## Survey of band gap, longitudinal speed of sound, mean nearest-neighbour distance and linear thermal expansion coefficient at 300 K across crystals that contain arsenic

The table below gives the band gap, longitudinal speed of sound, mean nearest-neighbour distance and linear thermal expansion coefficient at 300 K of 13 crystals that contain arsenic, calculated with PBEsol in Quantum ESPRESSO.

| crystal | structure | band gap (eV) | longitudinal speed of sound (km/s) | mean nearest-neighbour distance (Å) | linear thermal expansion at 300 K (×10⁻⁶/K) |
|---|---|---|---|---|---|
| KHgAs | P6_3/mmc | 0.000 | 2.969 | 2.94 | 25 |
| La2SbAs | P4/mmm | 0.000 | 4.185 | 3.15 | 11 |
| KZnAs | P6_3/mmc | 0.405 | 4.227 | 2.78 | 21 |
| Na2MgZnAs2 | P-4m2 | 0.520 | 4.351 | 2.75 | 22 |
| La4As3P | Pm-3m | 0.000 | 4.661 | 3.04 | 10 |
| Mg6SbAs3 | Cm | 0.598 | 4.692 | 2.68 | 18 |
| PdAs2 | Pa-3 | 0.000 | 5.064 | 2.46 | 9 |
| Al2GaAs3 | I-4m2 | 1.206 | 5.456 | 2.46 | 5 |
| Y2AsP | P4/mmm | 0.000 | 5.672 | 2.84 | 9 |
| TiAs | NiAs type | 0.000 | 6.077 | 2.58 | 8 |
| Al4As3P | P-43m | 1.220 | 6.208 | 2.41 | 4 |
| RuAs2 | Pnnm | 0.452 | 6.211 | 2.44 | 6 |
| B4AsN3 | P-43m | 0.408 | 11.617 | 1.69 | 4 |

- On balance, a higher longitudinal speed of sound goes with a smaller linear thermal expansion coefficient at 300 K in this set.
- An exception is Na2MgZnAs2 compared with La2SbAs: although the longitudinal speed of sound of Na2MgZnAs2 is higher (4.351 km/s against 4.185 km/s), its linear thermal expansion coefficient at 300 K is larger (22 ×10⁻⁶/K against 11 ×10⁻⁶/K).
- Although the longitudinal speed of sound of La2SbAs (4.185 km/s) is close to that of KZnAs (4.227 km/s), their linear thermal expansion coefficients at 300 K differ markedly: 11 ×10⁻⁶/K against 21 ×10⁻⁶/K.

Band gaps calculated with PBEsol are usually smaller than measured ones.